## A comparison of density of states near the Fermi level and work function among films that contain nitrogen

This section collects the density of states near the Fermi level and work function of 18 films that contain nitrogen. Every value was obtained from LDA calculations carried out in CP2K. The crystal structures used here had been relaxed beforehand with PBE.

| crystal | crystal structure | film | DOS within 0.2 eV of the Fermi level (states/eV per atom) | work function (eV) |
|---|---|---|---|---|
| Zr4C3N(11-20) | R-3m | 8.3 Å | 0.30 | 3.7 |
| Zr5CN4(110) | I4/mmm | 6.9 Å | 0.27 | 3.0 |
| VMoN2(11-20) | P-6m2 | 8.5 Å | 0.47 | 4.8 |
| TiMoHN(11-20) | R3m | 5.9 Å | 0.72 | 3.8 |
| Ti4CN3(11-20) | R-3m | 4.5 Å | 0.45 | 3.9 |
| Ti4CN(100) | C2/m | 8.9 Å | 0.88 | 4.1 |
| ScN(110) | rock salt | 8.0 Å | 0.13 | 3.6 |
| V3CN2(10-10) | P-3m1 | 7.6 Å | 0.67 | 4.6 |
| B4AsPN2(11-20) | P3m1 | 4.4 Å | 0.11 | 5.4 |
| ZrInCN(110) | P4/mmm | 9.3 Å | 0.21 | 3.9 |
| Zr3N2(0001) | R-3c | 10.5 Å | 0.76 | 4.8 |
| ZrTi5N6(010) | C2/m | 13.7 Å | 0.43 | 3.6 |
| B3AsN2(100) | C2/m | 16.2 Å | 0.13 | 5.0 |
| Ti2PN(11-20) | R-3m | 7.9 Å | 0.56 | 4.3 |
| ZrN(10-10) | NiAs type | 5.5 Å | 0.42 | 3.7 |
| Ti2AlN(11-20) | P6_3/mmc | 6.0 Å | 0.72 | 3.4 |
| Ti3CN2(10-10) | P-3m1 | 5.2 Å | 0.50 | 4.1 |
| InN(110) | rock salt | 6.7 Å | 0.20 | 4.9 |

Of the crystals listed, Ti4CN(100) has the highest density of states near the Fermi level (0.88 states/eV per atom), while the lowest density of states near the Fermi level belongs to B4AsPN2(11-20) (0.11 states/eV per atom). The density of states near the Fermi level and the work function do not appear to be related in any consistent way for these crystals. For the 7 crystals that contain titanium, the density of states near the Fermi level averages 0.61 states/eV per atom. The remaining entries average 0.33 states/eV per atom.